Transverse speed of sound, elastic constant C44, mean nearest-neighbour distance and elastic constant C12 in elemental crystals, calculated values

PW91 calculations in VASP supply the transverse speed of sound, elastic constant C44, mean nearest-neighbour distance and elastic constant C12 for the 10 elemental crystals of this table.

```json
[
  {"crystal": "Ba (bcc)", "transverse speed of sound (km/s)": 1.3, "C44 (GPa)": 10.53, "mean nearest-neighbour distance (Å)": 4.3317, "C12 (GPa)": 7.5},
  {"crystal": "Au (fcc)", "transverse speed of sound (km/s)": 1.0, "C44 (GPa)": 24.85, "mean nearest-neighbour distance (Å)": 2.9453, "C12 (GPa)": 133.4},
  {"crystal": "Ta (bcc)", "transverse speed of sound (km/s)": 1.9, "C44 (GPa)": 69.22, "mean nearest-neighbour distance (Å)": 2.8762, "C12 (GPa)": 162.5},
  {"crystal": "Pd (fcc)", "transverse speed of sound (km/s)": 1.9, "C44 (GPa)": 62.47, "mean nearest-neighbour distance (Å)": 2.7898, "C12 (GPa)": 154.1},
  {"crystal": "W (bcc)", "transverse speed of sound (km/s)": 2.8, "C44 (GPa)": 137.18, "mean nearest-neighbour distance (Å)": 2.7633, "C12 (GPa)": 200.5},
  {"crystal": "Ir (fcc)", "transverse speed of sound (km/s)": 3.1, "C44 (GPa)": 250.17, "mean nearest-neighbour distance (Å)": 2.7470, "C12 (GPa)": 230.1},
  {"crystal": "Rh (fcc)", "transverse speed of sound (km/s)": 3.5, "C44 (GPa)": 179.53, "mean nearest-neighbour distance (Å)": 2.7128, "C12 (GPa)": 180.5},
  {"crystal": "Ru (fcc)", "transverse speed of sound (km/s)": 3.9, "C44 (GPa)": 244.29, "mean nearest-neighbour distance (Å)": 2.6981, "C12 (GPa)": 223.9},
  {"crystal": "Ge (P4_32_12)", "transverse speed of sound (km/s)": 2.7, "C44 (GPa)": 42.76, "mean nearest-neighbour distance (Å)": 2.5288, "C12 (GPa)": 19.7},
  {"crystal": "Ni (fcc)", "transverse speed of sound (km/s)": 3.2, "C44 (GPa)": 124.40, "mean nearest-neighbour distance (Å)": 2.4879, "C12 (GPa)": 158.2}
]
```

The transverse speed of sound ranges from 1.0 km/s for Au to 3.9 km/s for Ru. In most cases, a crystal with a higher transverse speed of sound also has a higher elastic constant C44. Compared with Ir, Rh has the higher transverse speed of sound (3.5 km/s against 3.1 km/s) and still the lower elastic constant C44 (179.53 GPa against 250.17 GPa).